VASP calculations with r2SCAN supplied the density and effective electron mass of the 10 crystals that contain phosphorus tabulated below.

| crystal | structure | density (g/cm³) | electron mass (mₑ) |
|---|---|---|---|
| Al5GaAs3P3 | P3m1 | 3.3 | 0.36 |
| AlGa3Sb3P | R3m | 4.9 | 0.16 |
| Ga2AsP | Cm | 4.7 | 0.11 |
| In3AsP2 | Pmn2_1 | 5.0 | 0.05 |
| AlPO4 | Pnma | 3.4 | 0.47 |
| AlIn5As4P2 | Pmm2 | 5.0 | 0.05 |
| NbPO5 | C2/c | 3.8 | 0.90 |
| Al5P4N | Imm2 | 2.5 | 0.42 |
| AlGaIn3As4P | Cm | 5.0 | 0.06 |
| BaCaMg4P4 | P2/m | 2.8 | 0.39 |

Among the 3 crystals that contain indium, the effective electron mass averages 0.05 mₑ. The remaining crystals average 0.40 mₑ. The effective electron mass and the density mostly move in opposite directions in this table. Compared with BaCaMg4P4, NbPO5 has a larger effective electron mass, 0.90 mₑ against 0.39 mₑ. Even so, its density of 3.8 g/cm³ is higher than that of BaCaMg4P4, 2.8 g/cm³.